# The minimum optical phonon frequency, density and volume per atom of crystals of space group C2/m that contain bromine

The following table contains the minimum optical phonon frequency, density and volume per atom of 10 crystals of space group C2/m that contain bromine. None of the values are measured. They were obtained from calculations with MACE-MPA-0+D3(BJ) in MACE 0.3.16.

| crystal | min. optical phonon at Γ (cm⁻¹) | density (g/cm³) | volume per atom (Å³) |
|---|---|---|---|
| Na5Br2Cl3 | 73.60 | 2.701 | 23.4 |
| RbK5Br6 | 52.39 | 2.912 | 36.1 |
| LiAsBr4 | -32.90 | 4.172 | 26.6 |
| ScCuBr4 | -32.90 | 4.517 | 26.2 |
| AlCuBr4 | 44.69 | 4.605 | 24.6 |
| CuAsBr4 | -46.22 | 4.792 | 26.5 |
| AgAsBr4 | -65.58 | 4.944 | 28.1 |
| LiBiBr4 | 44.73 | 4.964 | 29.9 |
| NbSeSBr2 | 64.71 | 5.027 | 24.0 |
| GaCuBr4 | 40.56 | 5.035 | 24.9 |

Of all the entries, Na5Br2Cl3 shows the lowest density and GaCuBr4 the highest, with values of 2.701 g/cm³ and 5.035 g/cm³ respectively. The minimum optical phonon frequency does not follow the density in any evident way here. In the table of phonon frequencies, a negative value stands for an imaginary frequency. An imaginary frequency means that the structure is not stable in this form.